## Calculated volume per atom, density and minimum optical phonon frequency of crystals of space group Pm

Calculated volume per atom, density and minimum optical phonon frequency are given for 16 crystals of space group Pm. The calculations used SevenNet-0 and were run in SevenNet.

\begin{tabular}{lrrr}
\hline
crystal & volume per atom (Å³) & density (g/cm³) & min. optical phonon at Γ (cm⁻¹) \\
\hline
Si7SnC8 & 11.2 & 3.8 & 118.2 \\
Ni2IrRuSi4 & 13.2 & 8.2 & 99.8 \\
Si4GeSnN8 & 11.9 & 4.1 & 86.6 \\
Ni2PtRuSi4 & 13.4 & 8.1 & 80.8 \\
CoPdSi & 12.8 & 8.4 & 77.0 \\
HfTiNb2O8 & 12.0 & 6.2 & 63.3 \\
Al4CoNiPt2 & 14.0 & 9.2 & 63.1 \\
Co2Pt2Si3Ge & 13.9 & 9.9 & 62.9 \\
CoPdPt2Si4 & 14.4 & 9.6 & 61.0 \\
Hf2GeN4 & 14.9 & 7.7 & 59.8 \\
ZrHfRe2Si2 & 16.1 & 12.0 & 58.9 \\
Zn2CdSnO4 & 14.3 & 6.2 & 57.7 \\
PdPt2RuGe4 & 16.5 & 11.1 & 44.4 \\
Ge3P2N2 & 16.6 & 4.4 & 34.3 \\
Cu3Ag9Sn4 & 18.2 & 9.3 & 27.0 \\
SiGe5P8 & 23.2 & 3.3 & -109.9 \\
\hline
\end{tabular}

Of the crystals listed, Si7SnC8 has the highest minimum optical phonon frequency, at 118.2 cm⁻¹, and SiGe5P8 the lowest, at −109.9 cm⁻¹. The volume per atom and the minimum optical phonon frequency broadly move in opposite directions: a larger volume per atom usually comes with a lower minimum optical phonon frequency.

Ni2IrRuSi4 and HfTiNb2O8 do not follow this tendency. Ni2IrRuSi4 has the larger volume per atom (13.2 Å³ against 12.0 Å³), but its minimum optical phonon frequency (99.8 cm⁻¹) is higher than that of HfTiNb2O8 (63.3 cm⁻¹). One more exception is given by Hf2GeN4 and Zn2CdSnO4. Although the volume per atom of Hf2GeN4 is larger (14.9 Å³ compared with 14.3 Å³), the minimum optical phonon frequency of Hf2GeN4 is higher (59.8 cm⁻¹ compared with 57.7 cm⁻¹). A negative value in this table stands for an imaginary phonon frequency and means that the structure is unstable in this form.